In this exercise we examine 7 films with (11-20) faces that contain phosphorus. The table reports their surface energy and mean nearest-neighbour distance, each calculated with MACE-MPA-0 as implemented in MACE.

```
crystal             crystal structure   film  surface energy (J/m²)  mean nearest-neighbour distance (Å)
Al2In3As2P3(11-20)                R3m  8.3 Å                   0.52                                 2.47
Al2AsP(11-20)                     R3m  7.9 Å                   0.70                                 2.36
NiMoP2(11-20)                P6_3/mmc  8.3 Å                   1.67                                 2.28
Ga5As2P3(11-20)                   R3m  5.9 Å                   0.66                                 2.38
Al5As2P3(11-20)                   R3m  5.9 Å                   0.74                                 2.35
BaAl2P2(11-20)               P6_3/mmc  6.0 Å                   0.59                                 2.50
In5AsP4(11-20)                    R3m  8.5 Å                   0.52                                 2.55
```

The mean nearest-neighbour distance and the surface energy tend to move in opposite directions: where the mean nearest-neighbour distance is larger, the surface energy is mostly lower. The tendency does not hold in every case. Compare BaAl2P2(11-20) and Al2In3As2P3(11-20): the former has the larger mean nearest-neighbour distance (2.50 Å against 2.47 Å), but its surface energy is higher (0.59 J/m² against 0.52 J/m²). The mean nearest-neighbour distance is largest for In5AsP4(11-20), which reaches 2.55 Å, and smallest for NiMoP2(11-20), which has 2.28 Å.